### Computed minimum direct gaps, crystals of three elements

The table below gives calculated minimum direct gaps for 14 crystals of three elements, obtained with GLLB-SC as implemented in GPAW. Geometry relaxation was done separately with PBEsol, and the resulting structures were used as they stood. The mean atomic mass is not a calculated result. It follows directly from the chemical formula.

| crystal | minimum direct gap (eV) | mean atomic mass (u) |
|---|---|---|
| Si5GeN8 (I-4) | 5.9 | 23 |
| Ti3GeO8 (C222) | 4.6 | 29 |
| HfTi3O8 (P-4m2) | 4.3 | 38 |
| Si2GeN4 (Imma) | 3.7 | 26 |
| MgZnSe2 (P-4m2) | 3.3 | 62 |
| Li4PCl (R-3m) | 2.9 | 16 |
| AlAuO2 (P6_3/mmc) | 2.8 | 64 |
| ZnCd3S4 (Cm) | 2.6 | 66 |
| AlCuSe2 (I-42d) | 2.5 | 62 |
| CuAgO (Cmcm) | 1.7 | 62 |
| Al5In3N8 (P3m1) | 1.2 | 37 |
| Cu3AgO2 (Cmce) | 1.0 | 55 |
| Cd3HgTe4 (Cm) | 0.8 | 131 |
| MoBi2O6 (Cmce) | 0.7 | 68 |

Si5GeN8 has the largest minimum direct gap of all entries, at 5.9 eV. At the other end is MoBi2O6, with 0.7 eV. There is a broad tendency for a higher mean atomic mass to go with a smaller minimum direct gap. MgZnSe2 and Al5In3N8 go against this tendency. The mean atomic mass of MgZnSe2 is higher (62 u compared with 37 u), but its minimum direct gap, at 3.3 eV, is larger than the 1.2 eV of Al5In3N8. The mean minimum direct gap is 4.7 eV for the 3 crystals that contain germanium and 2.2 eV for those that do not.